# Young's modulus, mean nearest-neighbour distance and Poisson's ratio for a set of crystals that contain titanium

The table below lists the Young's modulus, mean nearest-neighbour distance and Poisson's ratio of 7 crystals that contain titanium, as calculated with MACE-MPA-0 in MACE 0.3.16.

| crystal | structure | Young's modulus (GPa) | mean nearest-neighbour distance (Å) | Poisson's ratio |
|---|---|---|---|---|
| TiVC | R3m | 95 | 2.057 | 0.409 |
| Ti5V3O16 | P1 | 184 | 1.864 | 0.325 |
| HfTiPb2O6 | Imm2 | 131 | 2.050 | 0.312 |
| TiCo2Ag | P4/mmm | 197 | 2.605 | 0.308 |
| ZrTi2NbN4 | P4mm | 307 | 2.112 | 0.305 |
| SrTi2SnO6 | P4/mmm | 235 | 2.133 | 0.281 |
| ZrHfTi2N4 | Cm | 328 | 2.161 | 0.280 |

Crystals with a higher Poisson's ratio mostly have a lower Young's modulus. This does not hold for Ti5V3O16 and HfTiPb2O6. The Poisson's ratio of Ti5V3O16 is higher (0.325 against 0.312), but its Young's modulus is higher (184 GPa against 131 GPa).